### Crystals of two elements compared by minimum direct gap, elastic constant C11 and Young's modulus

For 14 crystals of two elements, the minimum direct gap, elastic constant C11 and Young's modulus listed here come from calculations with PW91, carried out in SIESTA 5.4.2.

```
crystal             minimum direct gap (eV)  C11 (GPa)  Young's modulus (GPa)
OsSi (P2_13)                            0.6        248                    215
Li3Bi (Fm-3m)                           0.9         42                     55
HfO2 (I4_1/amd)                         4.6        353                    118
InP (wurtzite)                          0.5        105                     80
SrBr2 (fluorite)                        4.8         59                     27
Li3As (Fm-3m)                           2.2         56                     72
PbSe (rock salt)                        0.6        118                     68
Mg3P2 (P-3m1)                           1.7        113                     72
Li3P (Fm-3m)                            3.0         67                     86
MgTe (zinc blende)                      2.4         46                     35
MgO (rock salt)                         4.3        263                    279
MgSe (rock salt)                        2.4        119                    105
MgO (zinc blende)                       3.4        130                    113
RuSi (P2_13)                            0.3        296                    265
```

In most cases, the crystals with the higher elastic constant C11 are also the ones with the higher Young's modulus. PbSe and Li3P go against the tendency: PbSe has the higher elastic constant C11 of the two (118 GPa against 67 GPa), while its Young's modulus is lower (68 GPa against 86 GPa).